In this table you will find 7 crystals of space group Pnma. I computed their band gap and density with PBEsol, running VASP 6.6.1.

| crystal | band gap (eV) | density (g/cm³) |
|---|---|---|
| Ni4B3 | 0.0 | 7.8 |
| HfSn | 0.0 | 11.3 |
| CsCSN | 4.2 | 3.1 |
| Rb2Te | 1.7 | 3.7 |
| CePtSn | 0.0 | 11.4 |
| ZrAs2 | 0.0 | 7.2 |
| CsSnI3 | 1.9 | 4.9 |

- I find the highest density for CePtSn, at 11.4 g/cm³, and the lowest for CsCSN, at 3.1 g/cm³.
- If I compare two crystals from the table, the one with the larger band gap more often than not has the lower density.
- Not every pair fits. For CsSnI3 and Rb2Te the band gap is 1.9 eV and 1.7 eV, the density 4.9 g/cm³ and 3.7 g/cm³, so CsSnI3 has the higher density in spite of its larger band gap.
- Among the 3 crystals that contain tin, the density averages 9.2 g/cm³. Among the others it averages 5.5 g/cm³.